# Maximum zone-centre phonon frequency without LO shift, density of states near the Fermi level and lattice parameter a of crystals of space group P4/nmm from calculation

Covered here: 8 crystals of space group P4/nmm, each with its maximum zone-centre phonon frequency without LO shift, density of states near the Fermi level and lattice parameter a as calculated by PBE+D3(BJ) in the unnamed code.

```
crystal  max. phonon at Γ, no LO shift (cm⁻¹)  DOS within 0.2 eV of the Fermi level (states/eV per atom)   a (Å)
MnS                                    431.43                                                       0.63  3.4987
FeS                                    417.05                                                       0.52  3.5664
CoS                                    370.03                                                       0.81  3.5829
CuS                                    305.00                                                       0.88  3.7064
PbSO                                   494.50                                                       0.75  3.7290
NiS                                    331.32                                                       1.06  3.7293
CuSnO2                                 545.49                                                       0.38  3.8222
SnO                                    450.02                                                       0.03  3.8375
```

Among all entries, CuSnO2 shows the highest maximum zone-centre phonon frequency without LO shift (545.49 cm⁻¹) and CuS the lowest (305.00 cm⁻¹). Sorting by maximum zone-centre phonon frequency without LO shift shows a tendency: the higher the maximum zone-centre phonon frequency without LO shift, the lower the density of states near the Fermi level, with some departures. For PbSO (maximum zone-centre phonon frequency without LO shift 494.50 cm⁻¹, density of states near the Fermi level 0.75 states/eV per atom) and FeS (maximum zone-centre phonon frequency without LO shift 417.05 cm⁻¹, density of states near the Fermi level 0.52 states/eV per atom), the tendency fails: the higher maximum zone-centre phonon frequency without LO shift belongs to PbSO, yet its density of states near the Fermi level is higher. Of the entries, 3 contain oxygen. Their mean maximum zone-centre phonon frequency without LO shift is 496.67 cm⁻¹, against 370.97 cm⁻¹ for the remainder.